Computed volume per atom, formation energy and band gap in crystals that contain caesium

Here we consider 11 crystals that contain caesium and report their volume per atom, formation energy and band gap, which were calculated at the r2SCAN level with the unnamed code. The mean atomic mass is not a result of the calculations but follows directly from the chemical formula.

\begin{tabular}{lrrrr}
\hline
crystal & volume per atom (Å³) & formation energy (eV/atom) & band gap (eV) & mean atomic mass (u) \\
\hline
Cs2GePbI6 (Fm-3m) & 46.179 & -1.19 & 1.15 & 130.71 \\
Cs6Br3ClO (R-3c) & 42.562 & -1.90 & 2.33 & 98.97 \\
Cs6BrCl3O (R-3c) & 40.008 & -1.94 & 2.52 & 90.88 \\
CsKPdBr4 (Pmmm) & 38.501 & -1.47 & 1.55 & 85.43 \\
CsNaPdI2Br4 (I-4m2) & 34.831 & -1.09 & 0.64 & 92.86 \\
Cs2GePbCl6 (Fm-3m) & 32.737 & -1.64 & 1.71 & 75.84 \\
CsSn2Cl5 (I4/mcm) & 31.732 & -1.48 & 3.34 & 68.45 \\
Cs2CuBiCl6 (Fm-3m) & 28.893 & -1.56 & 1.18 & 75.10 \\
CsSeN (Amm2) & 28.296 & 0.20 & 0.00 & 75.30 \\
Cs2YCuCl6 (Fm-3m) & 28.188 & -2.13 & 2.88 & 63.10 \\
CsSe2O6 (Fd-3m) & 13.071 & -0.73 & 0.00 & 42.98 \\
\hline
\end{tabular}

A larger volume per atom generally goes along with a higher mean atomic mass in this set. Not every pair follows this pattern. Although CsSn2Cl5 has a larger volume per atom than CsSeN, 31.732 Å³ versus 28.296 Å³, its mean atomic mass of 68.45 u is lower than that of CsSeN, which is 75.30 u.